# Crystals of two elements: density and volume per atom

The table lists density and volume per atom for 11 crystals of two elements, calculated with PW91 in VASP. Mean atomic mass comes from the formula, not from the calculations.

| crystal | structure | density (g/cm³) | mean atomic mass (u) | volume per atom (Å³) |
|---|---|---|---|---|
| CdTe | zinc blende | 5.5 | 120.00 | 36.2 |
| InPd | CsCl type | 10.1 | 110.62 | 18.1 |
| GaP | zinc blende | 4.0 | 50.35 | 20.8 |
| ScGa3 | Cu3Au type | 6.0 | 63.53 | 17.6 |
| CaNi2 | cubic Laves | 5.6 | 52.49 | 15.5 |
| MgO2 | Pa-3 | 3.2 | 18.77 | 9.7 |
| Al2O3 | R-3c | 3.9 | 20.39 | 8.7 |
| CsMg3 | Pmm2 | 2.2 | 51.46 | 38.0 |
| ScF3 | ReO3 type | 2.5 | 25.49 | 16.8 |
| PbO2 | P4_2/mnm | 8.9 | 79.73 | 14.8 |
| Ag2O | Pn-3m | 6.9 | 77.25 | 18.5 |

By and large, the crystals with the higher density are also those with the higher mean atomic mass. Against this tendency, the density of Al2O3 exceeds that of CsMg3 (3.9 g/cm³ against 2.2 g/cm³), while its mean atomic mass is lower: 20.39 u against 51.46 u.

CsMg3 is less dense than Al2O3 despite heavier atoms, because its atoms take up more room: 38.0 Å³ per atom against 8.7 Å³. Density is the mean atomic mass divided by the volume per atom, so the extra room outweighs the extra mass. Another exception: Ag2O has a higher density than CdTe (6.9 g/cm³ against 5.5 g/cm³) and still a lower mean atomic mass (77.25 u against 120.00 u). More room per atom makes CdTe the less dense crystal: 36.2 Å³, against 18.5 Å³ for Ag2O. That more than offsets its heavier atoms.